The table below lists the change in volume per atom and distance to the site's neighbours of 14 point defects in crystals that contain oxygen, all calculated with r2SCAN+D3(BJ) in the unnamed plane-wave code.

| crystal | crystal structure | defect | change in volume (%) | mean distance to neighbours (Å) |
|---|---|---|---|---|
| MgZn2O3 | Pmm2 | Y-doped, cell of 48 atoms | 2.5 | 2.132 |
| CdSn2O3 | C2/m | Cl-doped, cell of 36 atoms | 3.6 | 2.830 |
| LiTaO3 | R3c | Ru-doped, cell of 40 atoms | 0.5 | 2.121 |
| SnO2 | rutile | 12.5% As | 15.5 | 2.364 |
| AlGa3O6 | R3 | Zn-doped, cell of 40 atoms | 0.4 | 2.047 |
| AlGaO3 | R-3 | 12.5% Zn | 1.2 | 2.026 |
| HfNb3O6 | R-3 | Lu-doped, cell of 40 atoms | 0.6 | 2.179 |
| La2BiO2 | I4/mmm | F-doped, cell of 25 atoms | -1.0 | 2.492 |
| TiAl2O5 | Cmcm | Sn-doped, cell of 48 atoms | 2.5 | 2.031 |
| LaAlO3 | R-3c | Ti-doped, cell of 40 atoms | -0.7 | 2.590 |
| Ga3InCu4O8 | P2/m | Zn-doped, cell of 32 atoms | 1.2 | 1.917 |
| MgO | rock salt | V-doped, cell of 54 atoms | 0.4 | 2.130 |
| CaTiO3 | Pnma | Bi-doped, cell of 40 atoms | 3.9 | 2.155 |
| GaAgO2 | Pna2_1 | S-doped, cell of 32 atoms | 2.7 | 2.248 |

No evident connection between the change in volume per atom and the distance to the site's neighbours emerges from these data. The change in volume per atom is largest for SnO2 with 12.5% As, at 15.5 %, and smallest for F-doped La2BiO2, at -1.0 %.